The following table presents the effective electron mass, band gap and effective hole mass of 10 crystals of three elements, as calculated with PBE+D3(BJ) using Quantum ESPRESSO. The calculations rest on crystal structures obtained beforehand by relaxation with PBE. The mean atomic mass follows from the formula of each compound and is included for reference, not as a calculated result.

| crystal | electron mass (mₑ) | band gap (eV) | hole mass (mₑ) | mean atomic mass (u) |
|---|---|---|---|---|
| MgZnTe2 (P-4m2) | 0.126 | 1.473 | 0.285 | 86 |
| MgZn6O7 (Imm2) | 0.172 | 0.912 | 0.530 | 38 |
| AlB5P6 (Cm) | 0.318 | 0.985 | 0.306 | 22 |
| ZnSiN2 (Pna2_1) | 0.321 | 3.216 | 1.199 | 30 |
| Al2AsP (R3m) | 0.328 | 1.409 | 0.275 | 40 |
| Al2GaN3 (Immm) | 0.367 | 2.474 | 0.720 | 28 |
| Na3BrCl2 (P-6m2) | 0.385 | 3.888 | 1.150 | 37 |
| LiAlO2 (R-3m) | 0.505 | 6.184 | 1.834 | 16 |
| Si2CO6 (C2) | 0.534 | 6.005 | 2.748 | 18 |
| Al2BN3 (Immm) | 0.734 | 2.304 | 0.591 | 18 |

A larger band gap is, for the most part, accompanied by a larger effective hole mass. MgZnTe2 and MgZn6O7 do not follow the tendency. The band gap is 1.473 eV for MgZnTe2 and 0.912 eV for MgZn6O7, so larger for MgZnTe2, while the effective hole mass of MgZnTe2 (0.285 mₑ) is smaller than that of MgZn6O7 (0.530 mₑ).